**Summary of effective electron mass and mean nearest-neighbour distance in crystals that contain silicon**

Using VASP 6.6.1 with r2SCAN+D3(BJ), we computed the effective electron mass and mean nearest-neighbour distance of 15 crystals that contain silicon. The table summarizes the results.

```
crystal	structure	electron mass (mₑ)	mean nearest-neighbour distance (Å)
Si2TeS3	Cm	0.80	2.20
SiSe2	Ibam	0.67	2.28
SiF4	C2/c	0.62	1.57
Si3GeO8	P3	0.62	1.62
SiS2	P2_1/c	0.56	2.13
SiO2	P2_1	0.54	1.61
SiO2	P6_222	0.53	1.61
ScSiTe3	P-31m	0.51	2.56
SiO2	P4_2/mnm	0.45	1.76
Si3N4	Fd-3m	0.38	1.80
SiGe3C4	P-43m	0.36	1.92
Si2SnC3	P3m1	0.31	1.91
SiH	P-3m1	0.31	1.49
InSiTe3	P-31m	0.28	2.57
SiSbTe3	R-3	0.14	2.59
```

In this table, effective electron mass and mean nearest-neighbour distance show no clear relation. Of all entries, SiSbTe3 has the largest mean nearest-neighbour distance, at 2.59 Å, and SiH the smallest, at 1.49 Å.